### Calculated densities of states near the Fermi level for crystals that contain hafnium

We calculated the densities of states near the Fermi level of 7 crystals that contain hafnium with PBEsol, using SIESTA 5.4.2. The table collects the results. The crystal structures were relaxed beforehand with r2SCAN, a different method from the one used here. The column with the mean atomic mass needs no calculation. The formula fixes it.

| crystal | structure | mean atomic mass (u) | DOS within 0.2 eV of the Fermi level (states/eV per atom) |
|---|---|---|---|
| Hf4N3 | I4/mmm | 108.0 | 0.430 |
| Hf5NO4 | R-3m | 97.0 | 0.372 |
| ZrHf2NbSi4 | Pmm2 | 81.7 | 0.457 |
| HfTaNbC3 | I4mm | 81.4 | 0.312 |
| HfNi2Si2 | I4/mmm | 70.4 | 0.528 |
| Hf2NbO6 | P-3m1 | 60.7 | 0.684 |
| Ba2ScHfO6 | Fm-3m | 59.4 | 0.684 |

The 3 crystals that contain oxygen have a mean density of states near the Fermi level of 0.580 states/eV per atom. The others average 0.432 states/eV per atom. Crystals with a higher density of states near the Fermi level mostly have a lower mean atomic mass. Compare Hf4N3 and HfTaNbC3. The density of states near the Fermi level of Hf4N3 is higher, 0.430 states/eV per atom against 0.312 states/eV per atom, but its mean atomic mass is higher: 108.0 u against 81.4 u.